Crystals that contain tellurium and their band gap and volume per atom

The table below lists band gap and volume per atom for 10 crystals that contain tellurium. All values were calculated with PBE+U in VASP 6.6.1.

| crystal | band gap (eV) | volume per atom (Å³) |
|---|---|---|
| Zn2TeSe (P3m1) | 0.6 | 26.188 |
| ZnCdTe2 (P3m1) | 0.7 | 32.737 |
| HgZnTe2 (P3m1) | 0.0 | 33.008 |
| MgMnTe2 (P-4m2) | 2.3 | 34.186 |
| Cd2TeS (P-4m2) | 0.4 | 30.953 |
| ZnPbTe2 (P3m1) | 0.2 | 37.149 |
| MgZn5Te3Se3 (P3m1) | 0.8 | 26.697 |
| Zn2TeS (P-4m2) | 1.1 | 24.250 |
| Ti4TeS3 (P-6m2) | 0.0 | 16.979 |
| Zn2TeS (R3m) | 0.5 | 24.376 |

In this set, the band gap doesn't follow the volume per atom in any clear direction.